**Data brief: band gaps of crystals that contain platinum**

Using SCAN in VASP 6.6.1, the band gaps were calculated for 6 crystals that contain platinum, and the results are tabulated below. Before the calculations, the structures were relaxed using r2SCAN+D3(BJ). Mean atomic masses are given for reference and follow from the formulae.

\begin{tabular}{lrrr}
\hline
crystal & structure & mean atomic mass (u) & band gap (eV) \\
\hline
HfPtTe4 & P2/m & 147.33 & 0.0 \\
VPtTe4 & P2/m & 126.07 & 0.0 \\
TiPtTe4 & P2/m & 125.56 & 0.0 \\
PtSeS & P3m1 & 102.04 & 0.3 \\
HfPt2S6 & P-31m & 84.56 & 1.3 \\
Zr2PtSnS8 & C2/m & 62.73 & 1.0 \\
\hline
\end{tabular}

Averaged over the 3 crystals that contain sulfur, the band gap is 0.9 eV. The remaining crystals average 0.0 eV. As a tendency, a higher mean atomic mass goes with a smaller band gap. For HfPt2S6 and Zr2PtSnS8 the order is different: HfPt2S6 has the higher mean atomic mass (84.56 u versus 62.73 u), while its band gap (1.3 eV) is larger than that of Zr2PtSnS8 (1.0 eV).